Below are maximum shift of a host atom and outward shift of the neighbours for 12 point defects in crystals that contain carbon. The values come from PBEsol calculations run in the unnamed code.

\begin{tabular}{lrrrr}
\hline
crystal & crystal structure & defect & max. shift of a host atom (Å) & mean outward shift of neighbours (Å) \\
\hline
ZrSiC2 & R3m & Si vacancy, cell of 63 atoms & 0.56 & 0.5 \\
HfSiC2 & Cmc2\_1 & C vacancy (next to 3 Hf and 1 Si), +1.5\% biaxial strain in the (10-10) plane, cell of 31 atoms & 0.22 & -0.1 \\
GeC & P3m1 & Ge vacancy (site 3 of 5), cell of 29 atoms & 0.21 & 0.2 \\
YbC6 & P6\_3/mmc & Yb vacancy, cell of 55 atoms & 0.14 & 0.0 \\
TiTaC & Imma & Ta vacancy, cell of 23 atoms & 0.13 & 0.0 \\
SnC & P6\_3mc & C vacancy (site 2 of 2), +0.8\% biaxial strain in the (0001) plane, cell of 31 atoms & 0.13 & -0.1 \\
HfTa4C5 & C2/m & C vacancy (next to 2 Hf and 4 Ta), cell of 29 atoms & 0.11 & 0.1 \\
Ti2CN & C2/m & Ti vacancy (next to 3 C and 3 N), cell of 31 atoms & 0.10 & 0.1 \\
TaWC & P3m1 & Ta vacancy, cell of 26 atoms & 0.06 & 0.0 \\
Ti4C3N & R-3m & N vacancy, cell of 31 atoms & 0.06 & 0.1 \\
NiCN2 & Cmcm & C-on-N antisite, cell of 32 atoms & 0.06 & 0.0 \\
TaNb2C3 & P2/m & C vacancy (site 3 of 4), cell of 23 atoms & 0.05 & 0.0 \\
\hline
\end{tabular}

0.56 Å for the Si vacancy in ZrSiC2 is the largest maximum shift of a host atom listed. The smallest is 0.05 Å, for the C vacancy in TaNb2C3. In this table, maximum shift of a host atom and outward shift of the neighbours show no clear relation.